Below are net spin moment per atom, density of states near the Fermi level and work function of 11 films with (11-20) faces. None of the values is measured. They were computed in SIESTA with PBEsol. Before these calculations, each structure was relaxed with PBE.

| crystal | crystal structure | film | net moment per atom (μB) | DOS within 0.2 eV of the Fermi level (states/eV per atom) | work function (eV) |
|---|---|---|---|---|---|
| Mn2TeS(11-20) | R3m | 6.3 Å | 2.331 | 0.48 | 5.0 |
| Fe3Co2Ni(11-20) | P-3m1 | 8.0 Å | 2.142 | 0.86 | 4.6 |
| FePd(11-20) | R-3m | 8.1 Å | 1.680 | 0.89 | 4.3 |
| MnCoGe(11-20) | P6_3/mmc | 8.2 Å | 1.242 | 0.87 | 4.5 |
| MnCoS2(11-20) | R-3m | 5.3 Å | 1.173 | 0.72 | 4.3 |
| FeSb(11-20) | NiAs type | 8.0 Å | 1.002 | 1.41 | 4.3 |
| CoCu(11-20) | WC type | 5.0 Å | 0.877 | 1.17 | 4.2 |
| TiMnSbAs(11-20) | P3m1 | 5.6 Å | 0.866 | 0.75 | 4.2 |
| CoNiRu(11-20) | P3m1 | 5.2 Å | 0.803 | 1.72 | 4.3 |
| NiPd(11-20) | R-3m | 9.4 Å | 0.524 | 1.73 | 4.5 |
| AlCoAg(11-20) | P3m1 | 5.6 Å | 0.462 | 0.96 | 4.0 |

At the top of the net spin moment per atom range is Mn2TeS(11-20), with 2.331 μB. At the bottom is AlCoAg(11-20), with 0.462 μB. The work function and the net spin moment per atom tend to rise together. Crystals with a larger work function mostly have a larger net spin moment per atom. The trend fails for NiPd(11-20) and FePd(11-20). By work function, NiPd(11-20) is ahead: 4.5 eV against 4.3 eV. By net spin moment per atom, the result is smaller for NiPd(11-20): 0.524 μB against 1.680 μB. A mean net spin moment per atom of 1.608 μB holds for the 3 crystals that contain iron. The remaining ones average 1.035 μB.